On the band gap, density, volume per atom and formation energy of crystals of space group Cm that contain selenium

Calculations with HSE06 in VASP 6.6.1 provide the band gap, density, volume per atom and formation energy of the 14 crystals of space group Cm that contain selenium gathered in the table below.

| crystal | band gap (eV) | density (g/cm³) | volume per atom (Å³) | formation energy (eV/atom) |
|---|---|---|---|---|
| Cd4Te2SeS | 1.3 | 5.445 | 31.10 | -0.64 |
| Cd4Te3Se | 1.3 | 5.614 | 33.70 | -0.61 |
| Cu2HgSnSeS3 | 0.8 | 5.770 | 22.36 | -0.39 |
| Ag2HgSiTeSe2O | 1.0 | 6.072 | 25.50 | -0.52 |
| ZnIn2SeS3 | 2.3 | 4.444 | 25.09 | -0.74 |
| Ag2HgSiSe3O | 1.1 | 5.967 | 24.26 | -0.57 |
| Ga4Te2Se3S | 2.6 | 4.644 | 28.71 | -0.64 |
| Ag2HgSiTe2SeO | 1.2 | 6.013 | 27.43 | -0.48 |
| Na2ZnSnSe3S | 1.4 | 4.057 | 25.53 | -0.84 |
| Ag2HgSiTe3Se | 0.9 | 6.212 | 30.28 | -0.24 |
| Ge2Bi2Se5 | 0.7 | 6.310 | 28.01 | -0.26 |
| Na4TiZn2SnSe6S2 | 1.6 | 3.846 | 25.02 | -0.98 |
| Ag2HgSiTeSe3 | 0.8 | 6.143 | 27.33 | -0.32 |
| GaAgHg2Se3S | 0.7 | 6.670 | 26.38 | -0.44 |

The formation energy and the density tend to go together: where the formation energy is higher, the density is mostly higher as well. Compare Cu2HgSnSeS3 and Ag2HgSiTeSe2O. Although the formation energy of Cu2HgSnSeS3 is higher (-0.39 eV/atom against -0.52 eV/atom), its density (5.770 g/cm³) is lower than the 6.072 g/cm³ of Ag2HgSiTeSe2O. Grouping the crystals shows a mean formation energy of -0.85 eV/atom for the 3 that contain zinc, set against -0.46 eV/atom for all the others.